Listed here are 8 crystals with the half-Heusler structure together with their band gap and effective electron mass, each value having been calculated at the WC level in FLEUR MaX-R8.1. Before the calculations, the structures were relaxed with r2SCAN. As is usual for WC, the calculated band gaps are likely smaller than measured ones.

```json
[
  {"crystal": "NbFeBi", "band gap (eV)": 0.59, "electron mass (mₑ)": 0.337},
  {"crystal": "TaIrGe", "band gap (eV)": 0.90, "electron mass (mₑ)": 0.267},
  {"crystal": "NbFeP", "band gap (eV)": 0.47, "electron mass (mₑ)": 0.279},
  {"crystal": "HfInAu", "band gap (eV)": 0.36, "electron mass (mₑ)": 0.304},
  {"crystal": "VCoSi", "band gap (eV)": 0.55, "electron mass (mₑ)": 0.338},
  {"crystal": "TaCoSi", "band gap (eV)": 1.24, "electron mass (mₑ)": 1.472},
  {"crystal": "TaIrSi", "band gap (eV)": 0.75, "electron mass (mₑ)": 0.248},
  {"crystal": "TaIrSn", "band gap (eV)": 0.93, "electron mass (mₑ)": 0.276}
]
```

- Within this set, the band gap does not follow the effective electron mass in any recognizable way.
- A similar effective electron mass does not imply a similar band gap: NbFeP and TaIrSn have effective electron masses of 0.279 mₑ and 0.276 mₑ but band gaps of 0.47 eV and 0.93 eV.
- Averaged over the 4 crystals that contain tantalum, the band gap is 0.96 eV. For the remaining crystals the average is 0.49 eV.